## On the formation energy, density and mean nearest-neighbour distance of crystals that contain carbon

What follows is a table of 11 crystals that contain carbon together with their formation energy, density and mean nearest-neighbour distance. The values are not measured but calculated, using PBE as implemented in VASP 6.6.1.

```
crystal           formation energy (eV/atom)  density (g/cm³)  mean nearest-neighbour distance (Å)
HfSi2CN2 (P3m1)                       -0.405            6.781                                2.006
NbMoSiC (P-6m2)                       -0.372            7.052                                2.289
ZrCdSeC (P3m1)                         0.033            5.224                                2.236
Cu2BC2 (I4/mmm)                        0.907            5.446                                1.707
In2CS (R3m)                            0.244            5.271                                2.299
Ta2Nb4CN2 (C2)                        -0.836           10.428                                2.171
TiZnSeC (R3m)                         -0.017            4.682                                2.078
HfMoC2 (P4/mmm)                       -0.435           10.898                                2.234
Zr4HfC2N3 (R-3m)                      -1.473            8.132                                2.295
Si3GeC4 (Cm)                           0.422            3.743                                1.804
Si6Ge4SnC (Cm)                         0.212            3.999                                2.278
```

The densities range from 3.743 g/cm³ for Si3GeC4 up to 10.898 g/cm³ for HfMoC2. The formation energy and the density tend to run in opposite directions: where the formation energy is higher, the density is mostly lower. The tendency does not hold everywhere. Compared with TiZnSeC, Cu2BC2 has the higher formation energy (0.907 eV/atom against -0.017 eV/atom) but a density that is higher, 5.446 g/cm³ against 4.682 g/cm³. Grouping the crystals shows a mean density of 8.604 g/cm³ for the 3 that contain hafnium, set against 5.731 g/cm³ for all the others.